The following table collects calculated formation energy and lattice parameter a for 9 crystals of space group P4/mcc. We obtain them with SevenNet-0 in SevenNet.

| crystal | formation energy (eV/atom) | a (Å) |
|---|---|---|
| Sr2HfTiO6 | -3.289 | 5.66 |
| Sr2ZrRuO6 | -2.511 | 5.70 |
| Sr2ZrTiO6 | -3.202 | 5.69 |
| Sr2NbRuO6 | -2.377 | 5.63 |
| Nb4NiSi | -0.371 | 6.24 |
| Sr2RuSnO6 | -1.990 | 5.68 |
| La2ScAlO6 | -3.412 | 5.52 |
| Nb4NiSn | -0.035 | 6.30 |
| Sr2HfRuO6 | -2.588 | 5.68 |

As a rule, the formation energy is higher where the lattice parameter a is larger. The tendency does not hold for Sr2ZrTiO6 and Sr2NbRuO6. Although Sr2ZrTiO6 has a larger lattice parameter a (5.69 Å against 5.63 Å), its formation energy is lower than that of Sr2NbRuO6 (-3.202 eV/atom against -2.377 eV/atom). If we average over the 3 crystals that contain niobium, we obtain a lattice parameter a of 6.06 Å. The remaining crystals give 5.66 Å. The lattice parameter a ranges from 5.52 Å for La2ScAlO6 to 6.30 Å for Nb4NiSn.